Using VASP with LDA, the band gap, effective electron mass and effective hole mass were calculated for each of 11 crystals that contain cadmium, and the table records the results. The structures used here had first been relaxed with a different method, r2SCAN.

| crystal | structure | band gap (eV) | electron mass (mₑ) | hole mass (mₑ) |
|---|---|---|---|---|
| Ba2CdGe2O7 | P-42_1m | 2.846 | 0.37 | 2.918 |
| Ba2CdSe2F2 | P-4m2 | 1.684 | 0.27 | 0.765 |
| MgCdSeS | Pmm2 | 1.424 | 0.15 | 0.370 |
| CaMg2ZnCd2Se6 | Cm | 1.299 | 0.14 | 0.425 |
| GaInCdS4 | Ama2 | 1.066 | 0.19 | 0.561 |
| Cd2SiSnP4 | I-4 | 0.991 | 0.09 | 0.246 |
| Ga3InCd2S8 | C2 | 0.940 | 0.20 | 0.516 |
| Cd6SeS5 | Cm | 0.738 | 0.09 | 0.275 |
| ZnCd2Te3 | Pm | 0.531 | 0.05 | 0.138 |
| MgCd2HgSe4 | Cm | 0.386 | 0.05 | 0.183 |
| Cd8Te7Se | Pmm2 | 0.330 | 0.03 | 0.096 |

At one end of the range stood Ba2CdGe2O7, with a band gap of 2.846 eV, the largest band gap in the table. At the other end stood Cd8Te7Se, with 0.330 eV. On the whole, the band gap was larger where the effective electron mass was larger. Comparing Ga3InCd2S8 with CaMg2ZnCd2Se6 gave a counterexample. The effective electron mass of Ga3InCd2S8, 0.20 mₑ, was larger than that of CaMg2ZnCd2Se6, 0.14 mₑ, whereas its band gap, 0.940 eV, was smaller than the 1.299 eV found for CaMg2ZnCd2Se6. Whether all of these crystals can actually be made was not settled by the calculations, and some of them exist only on paper.